Calculated density of states near the Fermi level and formation energy for crystals of space group P2/m

In this experiment 15 crystals of space group P2/m were calculated with r2SCAN in VASP 6.6.1, and their density of states near the Fermi level and formation energy are set out below. Unlike the other quantities, the mean atomic mass requires no calculation beyond the formula.

| crystal | DOS within 0.2 eV of the Fermi level (states/eV per atom) | mean atomic mass (u) | formation energy (eV/atom) |
|---|---|---|---|
| Sc4Sb2AsP | 0.16 | 66.16 | -1.36 |
| HfPtP2Cl2 | 0.24 | 84.40 | -0.58 |
| ZrPtP2Cl2 | 0.25 | 69.86 | -0.60 |
| HfTa2NbC4 | 0.30 | 85.17 | -0.86 |
| Al6Cu2Ir | 0.31 | 53.47 | -0.30 |
| PtSnSe4 | 0.32 | 104.95 | -0.19 |
| NiAu3Sn4 | 0.35 | 140.56 | -0.15 |
| Ti2NbMoC4 | 0.36 | 41.58 | -0.74 |
| Al5Co2NiIr2 | 0.39 | 69.59 | -0.78 |
| WMo3N4 | 0.44 | 65.96 | -0.46 |
| CoNiAu2Sn4 | 0.45 | 123.30 | -0.13 |
| Al3Co2Ag | 0.51 | 51.11 | -0.18 |
| Ta3Ag | 0.86 | 162.68 | 0.26 |
| SrHf5 | 1.15 | 163.34 | 0.40 |
| TiTa7 | 1.39 | 164.31 | 0.02 |

Of the crystals in the table, TiTa7 has the highest density of states near the Fermi level, at 1.39 states/eV per atom, and Sc4Sb2AsP the lowest, at 0.16 states/eV per atom. Sorting the table by formation energy shows the density of states near the Fermi level increasing for the most part. An exception is Al6Cu2Ir: its formation energy is higher than that of Al5Co2NiIr2 (-0.30 eV/atom against -0.78 eV/atom), yet its density of states near the Fermi level is lower (0.31 states/eV per atom against 0.39 states/eV per atom). NiAu3Sn4 and WMo3N4 likewise depart from the tendency. With -0.15 eV/atom against -0.46 eV/atom, NiAu3Sn4 has the higher formation energy, but its density of states near the Fermi level (0.35 states/eV per atom) is lower than that of WMo3N4 (0.44 states/eV per atom). A mean density of states near the Fermi level of 0.85 states/eV per atom is found for the 3 crystals that contain tantalum, and of 0.41 states/eV per atom for the rest.